Using PET-OMat-S in UPET, we computed the mean nearest-neighbour distance and surface energy of 9 films that contain antimony. The table summarizes these results.

| crystal | crystal structure | film | mean nearest-neighbour distance (Å) | surface energy (J/m²) |
|---|---|---|---|---|
| InAlSb2(110) | I-42d | 4.5 Å | 2.700 | 0.373 |
| TiGaSb(100) | Fdd2 | 3.9 Å | 2.634 | 0.974 |
| InSb(010) | Pmmn | 12.0 Å | 3.033 | 0.231 |
| Ga3Sb2As(11-20) | P3m1 | 8.5 Å | 2.576 | 0.432 |
| Al3Ga3Sb2As3P(010) | Cm | 6.1 Å | 2.472 | 0.578 |
| B2SbAs(11-20) | R3m | 3.5 Å | 2.037 | 0.915 |
| InB3Sb2P2(11-20) | R3m | 7.4 Å | 2.122 | 0.614 |
| Al3Ga2Sb4P(11-20) | R3m | 6.4 Å | 2.585 | 0.507 |
| PdSb2(001) | Pa-3 | 9.7 Å | 2.666 | 0.412 |

- At 0.974 J/m², TiGaSb(100) shows the highest surface energy of the set. InSb(010) shows the lowest, with 0.231 J/m².
- Crystals with a larger mean nearest-neighbour distance tend to have a lower surface energy. The trend is not strict.
- Compare TiGaSb(100) with Al3Ga3Sb2As3P(010). The mean nearest-neighbour distance is larger for TiGaSb(100) (2.634 Å against 2.472 Å). The surface energy is higher for TiGaSb(100) (0.974 J/m² against 0.578 J/m²).
- TiGaSb(100) and PdSb2(001) have nearly the same mean nearest-neighbour distance, at 2.634 Å and 2.666 Å. Their surface energies differ clearly, at 0.974 J/m² and 0.412 J/m².